Table of mean nearest-neighbour distance and density for crystals with the fluorite structure

The following table gives calculated values for 8 crystals with the fluorite structure: the mean nearest-neighbour distance and density, obtained with MACE-MPA-0 in MACE. The mean atomic mass is simply worked out from the formula, not obtained from the calculations.

\begin{tabular}{lrrr}
\hline
crystal & mean nearest-neighbour distance (Å) & mean atomic mass (u) & density (g/cm³) \\
\hline
CO2 & 1.930 & 14.67 & 3.3 \\
SiO2 & 1.979 & 20.03 & 4.2 \\
FeSi2 & 2.336 & 37.34 & 4.7 \\
GeO2 & 2.087 & 34.88 & 6.2 \\
SnO2 & 2.207 & 50.24 & 7.6 \\
HgF2 & 2.455 & 79.53 & 8.7 \\
AuSn2 & 2.946 & 144.80 & 9.2 \\
NiW2 & 2.486 & 142.12 & 15.0 \\
\hline
\end{tabular}

Of the crystals in the table, AuSn2 has the largest mean nearest-neighbour distance (2.946 Å) and CO2 has the smallest mean nearest-neighbour distance (1.930 Å). As a tendency, a larger mean nearest-neighbour distance goes with a higher mean atomic mass. A few crystals may depart from it.

An exception can be seen in FeSi2 and SnO2. With a mean nearest-neighbour distance of 2.336 Å against 2.207 Å, FeSi2 has the larger mean nearest-neighbour distance, and still its mean atomic mass is lower: 37.34 u against 50.24 u for SnO2. HgF2 and NiW2 almost share a mean nearest-neighbour distance (2.455 Å, 2.486 Å), while their mean atomic mass values, 79.53 u and 142.12 u, lie clearly apart. Consider CO2 1.930 Å, SiO2 1.979 Å, GeO2 2.087 Å, SnO2 2.207 Å. Replacing one element with the next one down its group raises the mean nearest-neighbour distance at every step.